Indium-doped crystals that contain oxygen and their maximum gap near the Fermi level and distance to the site's neighbours

For 14 indium-doped crystals that contain oxygen we ran PBE calculations in VASP 6.6.1. The table shows the resulting maximum gap near the Fermi level and distance to the site's neighbours.

| crystal | crystal structure | defect | max. gap near the Fermi level (eV) | mean distance to neighbours (Å) |
|---|---|---|---|---|
| Mg3Zn2CdO6 | P3m1 | In-doped, cell of 36 atoms | 0.4 | 2.13 |
| ZnO | zinc blende | In-doped, cell of 32 atoms | 0.4 | 2.11 |
| MgZnO2 | P3m1 | In-doped, cell of 32 atoms | 1.1 | 2.13 |
| Zn2GeSnO6 | R3 | In-doped, cell of 40 atoms | 1.1 | 2.16 |
| WMoPb2O8 | I-4 | In-doped, cell of 24 atoms | 1.4 | 2.63 |
| ZrTi2Pb3O9 | P4mm | In-doped, cell of 30 atoms | 1.9 | 2.08 |
| Mg2ZnO3 | C2/c | In-doped, cell of 36 atoms | 2.1 | 2.23 |
| MgZnGe2O6 | R3 | In-doped, cell of 40 atoms | 2.2 | 2.21 |
| SnSe2O6 | Pa-3 | In-doped, cell of 36 atoms | 2.7 | 2.17 |
| MgGa2O4 | spinel | In-doped, cell of 28 atoms | 2.7 | 2.17 |
| Si3GeO8 | Cmmm | In-doped, cell of 24 atoms | 2.8 | 2.08 |
| Ba2ZrHfO6 | P4/mmm | In-doped, cell of 40 atoms | 3.3 | 2.18 |
| SiGeO4 | I-4 | In-doped, +2.25% biaxial strain in the (001) plane, cell of 24 atoms | 3.7 | 2.04 |
| CaLa2SnO6 | R-3 | In-doped, cell of 40 atoms | 3.8 | 2.18 |

Taking only the 6 crystals that contain zinc, the mean maximum gap near the Fermi level comes to 1.2 eV. The rest of the table gives 2.8 eV. Sorting by maximum gap near the Fermi level does not bring any clear order into distance to the site's neighbours for this set.